### Results for antimony-doped crystals: change in volume per atom, distance to the site's neighbours and substitution energy

Listed here are the change in volume per atom, distance to the site's neighbours and substitution energy of 6 antimony-doped crystals. Each value was computed with MACE-MPA-0+D3(BJ) in MACE.

| crystal | crystal structure | defect | change in volume (%) | mean distance to neighbours (Å) | substitution energy (eV) |
|---|---|---|---|---|---|
| ZnCdSeS | P3m1 | Sb-doped, cell of 32 atoms | 0.733 | 2.602 | 2.012 |
| Al4TeSe2S | P3m1 | Sb-doped, cell of 32 atoms | 1.030 | 2.619 | 1.789 |
| Al8Se7S | Pm | Sb-doped, cell of 32 atoms | 1.125 | 2.612 | 2.333 |
| TaAs | I4_1md | Sb-doped, cell of 36 atoms | 1.127 | 2.696 | 1.611 |
| Zn6TeSe3S2 | P3m1 | Sb-doped, cell of 36 atoms | 0.982 | 2.544 | 2.194 |
| WMoSe2S2 | Pm | Sb-doped, cell of 24 atoms | -0.256 | 2.739 | 1.501 |

At 2.333 eV, the substitution energy of Sb-doped Al8Se7S is the highest here. The substitution energy of Sb-doped WMoSe2S2, 1.501 eV, is the lowest. Crystals with a larger distance to the site's neighbours mostly have a lower substitution energy. This does not hold for Sb-doped Al8Se7S and Sb-doped ZnCdSeS. Sb-doped Al8Se7S has the larger distance to the site's neighbours of the two, 2.612 Å against 2.602 Å. Its substitution energy of 2.333 eV is higher than the 2.012 eV of Sb-doped ZnCdSeS. Compare Sb-doped Al4TeSe2S and Sb-doped Al8Se7S. Their distance to the site's neighbours is almost equal (2.619 Å and 2.612 Å), but their substitution energy is not (1.789 eV and 2.333 eV). Each defect is neutral. Its energy assumes atoms are exchanged with the pure elements.